This table holds calculated longitudinal speed of sound, volume per atom and Debye temperature for 10 crystals that contain strontium. The method is PBEsol, the program VASP 6.6.1.

| crystal | longitudinal speed of sound (km/s) | volume per atom (Å³) | elastic Debye temperature (K) |
|---|---|---|---|
| SrLi4Se2I2 (P4/mmm) | 3.305 | 27.5 | 192 |
| SrSb (P-62m) | 3.592 | 36.0 | 205 |
| SrCa2BiN (P4/mmm) | 4.677 | 24.5 | 332 |
| BaSrF4 (R-3m) | 4.729 | 17.6 | 316 |
| SrZrO2 (R3m) | 5.124 | 18.7 | 344 |
| SrHfS3 (cubic perovskite) | 5.214 | 23.7 | 328 |
| SrCa3Zn2N4 (Amm2) | 5.954 | 16.5 | 431 |
| BaSr2Hf3O9 (P4/mmm) | 6.331 | 13.9 | 503 |
| BaSrHfTiO6 (Pmmm) | 6.818 | 13.1 | 554 |
| SrZrN2 (R-3m) | 7.282 | 14.3 | 598 |

- The largest volume per atom in the table belongs to SrSb, 36.0 Å³, the smallest to BaSrHfTiO6, 13.1 Å³.
- Crystals with a higher longitudinal speed of sound mostly have a smaller volume per atom.
- Against this tendency, SrHfS3 has a higher longitudinal speed of sound than BaSrF4 (5.214 km/s against 4.729 km/s) and yet a larger volume per atom (23.7 Å³ against 17.6 Å³).
- The 3 crystals that contain barium have a mean volume per atom of 14.9 Å³, the others one of 23.0 Å³.